The following table collects calculated minimum direct gap, formation energy, mean nearest-neighbour distance and effective hole mass for 13 crystals that contain aluminium. We obtain them with LDA in SIESTA.

```
crystal      structure  minimum direct gap (eV)  formation energy (eV/atom)  mean nearest-neighbour distance (Å)  hole mass (mₑ)
AlBSbP            P3m1                      1.3                       -0.09                                2.151           0.287
Al4Sb3As          P3m1                      0.4                       -0.22                                2.572           0.225
Al3In2As3P2        R3m                      1.0                       -0.38                                2.447           0.225
Al6SbAs5          P3m1                      0.9                       -0.42                                2.464           0.278
Al4SbAsP2           Cm                      0.8                       -0.43                                2.405           0.267
Al3Ga3P5N         Pmm2                      1.1                       -0.47                                2.269           0.298
Al2AsP             R3m                      2.2                       -0.54                                2.385           0.275
Sc2Al3In3N8       Cmm2                      1.9                       -1.31                                1.987           0.853
GaAlN2              Cm                      3.2                       -1.46                                1.894           0.606
Y3Al2InN6         P3m1                      1.4                       -1.48                                2.056           0.505
ScAl2GaN4           Cm                      3.5                       -1.72                                1.909           2.207
Zn3AlInO6          R3m                      1.6                       -2.28                                1.931           1.136
TaAlPb2O6       P4/mmm                      1.3                       -2.74                                2.066           0.447
```

Of all entries, AlBSbP has the highest formation energy, at -0.09 eV/atom, and TaAlPb2O6 the lowest formation energy, at -2.74 eV/atom. When we move to crystals whose effective hole mass is larger, the formation energy mostly becomes lower. The tendency does not hold for AlBSbP and Al4SbAsP2. Although AlBSbP has a larger effective hole mass (0.287 mₑ against 0.267 mₑ), its formation energy is higher than that of Al4SbAsP2 (-0.09 eV/atom against -0.43 eV/atom). Another exception comes from Sc2Al3In3N8 and TaAlPb2O6. The effective hole mass of Sc2Al3In3N8 is larger (0.853 mₑ versus 0.447 mₑ), yet Sc2Al3In3N8 has a higher formation energy than TaAlPb2O6, with -1.31 eV/atom compared with -2.74 eV/atom. The mean formation energy is -0.29 eV/atom among the 4 crystals that contain antimony, compared with -1.38 eV/atom among the others. These calculations leave open whether every crystal here can be made. Some of them exist only on paper.